For 11 crystals of two elements, the table gives the band gap and density that VASP yields at the TPSS level.

| crystal | structure | band gap (eV) | density (g/cm³) |
|---|---|---|---|
| SnSe | rock salt | 0.000 | 5.973 |
| TiTa | P4/mmm | 0.000 | 10.826 |
| Pb6O | P-31c | 0.000 | 11.046 |
| TaRu | CsCl type | 0.000 | 14.874 |
| MnZn3 | Cu3Au type | 0.000 | 7.908 |
| Si3Sn | P-4m2 | 0.226 | 3.557 |
| RuTe2 | Pnnm | 0.369 | 8.515 |
| InI | CsCl type | 0.771 | 5.524 |
| GaP | zinc blende | 1.674 | 4.059 |
| Si3N4 | I-43d | 4.127 | 3.446 |
| LiI | rock salt | 4.425 | 4.275 |

Where the band gap is larger, the density is usually lower. RuTe2 and SnSe run against this tendency: RuTe2 has the larger band gap of the two (0.369 eV against 0.000 eV), yet its density, 8.515 g/cm³, is higher than that of SnSe, 5.973 g/cm³. InI and Si3Sn likewise break the pattern. InI shows the larger band gap, 0.771 eV compared with 0.226 eV, but its density is higher, at 5.524 g/cm³ compared with 3.557 g/cm³ for Si3Sn.